Calculated band gaps of crystals of three elements

The following table gives 15 crystals of three elements together with their band gaps, as obtained from G0W0@PBEsol calculations run in VASP 6.6.1. The structures themselves come from an earlier relaxation with rev-vdW-DF2, not from the method used for the properties. The mean atomic mass was not obtained from the calculations but simply worked out from each formula.

| crystal | band gap (eV) | mean atomic mass (u) |
|---|---|---|
| WMo3S8 (Pmm2) | 1.26 | 61 |
| MoSeS (P6_3mc) | 1.10 | 69 |
| W2TeSe3 (P3m1) | 1.20 | 122 |
| Mo2TeSe3 (P3m1) | 1.06 | 93 |
| Sc2Ge2S5 (P-3m1) | 1.24 | 44 |
| W3MoSe8 (Pmm2) | 1.25 | 107 |
| TiGeO4 (P-4m2) | 3.28 | 31 |
| Na2ICl (Amm2) | 5.28 | 52 |
| AlB3N4 (Pm) | 4.23 | 14 |
| Mo2Te3Se (P3m1) | 0.93 | 109 |
| BiSCl (P6_3mc) | 2.29 | 92 |
| In2ICl (Amm2) | 1.70 | 98 |
| Sc2Pb2Se5 (P-3m1) | 0.73 | 100 |
| WMoTe4 (P-6m2) | 1.01 | 132 |
| ScBN2 (P3m1) | 3.19 | 21 |

- If you sort the table by mean atomic mass, you will find that a higher mean atomic mass generally means a smaller band gap.
- Not every pair follows this pattern. Compare BiSCl and Sc2Ge2S5: BiSCl has the higher mean atomic mass, 92 u to 44 u, and still its band gap, 2.29 eV, is larger than the 1.24 eV of Sc2Ge2S5.
- W2TeSe3 and Sc2Pb2Se5 likewise do not follow this pattern. With 122 u, W2TeSe3 has a higher mean atomic mass than Sc2Pb2Se5, which has 100 u, but the band gap of W2TeSe3 (1.20 eV) is larger than that of Sc2Pb2Se5 (0.73 eV).